The following table covers 13 crystals of space group P4/mmm. It shows their calculated Young's modulus, elastic constant C12, volume per atom and elastic constant C11, obtained with MACE-MPA-0 in MACE.

```
crystal     Young's modulus (GPa)  C12 (GPa)  volume per atom (Å³)  C11 (GPa)
Ag6IClO2                       26      56.91                19.106         78
NaGdGa6                        64      31.75                19.618         77
ZrSiN2                        137     146.92                11.262        417
CoNi2Cu4Pt                    172     148.50                12.132        206
Al4CoRh                       174      53.17                15.746        250
LiSn2BiO6                     175      76.48                13.400        274
AgRh3                         197      78.41                15.036        334
Fe6Pd5Pt                      198      78.33                14.041        307
La2VAlO6                      223     130.16                11.732        302
CrAlNi6                       253      72.47                11.179        351
FeCo6Pt7                      282     111.02                13.607        423
MoSO6                         305     172.84                11.858        363
TaW2Mo                        327     289.40                16.365        493
```

On the whole, a higher elastic constant C11 goes with a higher elastic constant C12 in this table. A few crystals may not follow this. Not every pair fits. Compare CrAlNi6 (elastic constant C11 351 GPa, elastic constant C12 72.47 GPa) with CoNi2Cu4Pt (elastic constant C11 206 GPa, elastic constant C12 148.50 GPa). The elastic constant C11 is higher for CrAlNi6, and yet the elastic constant C12 is lower.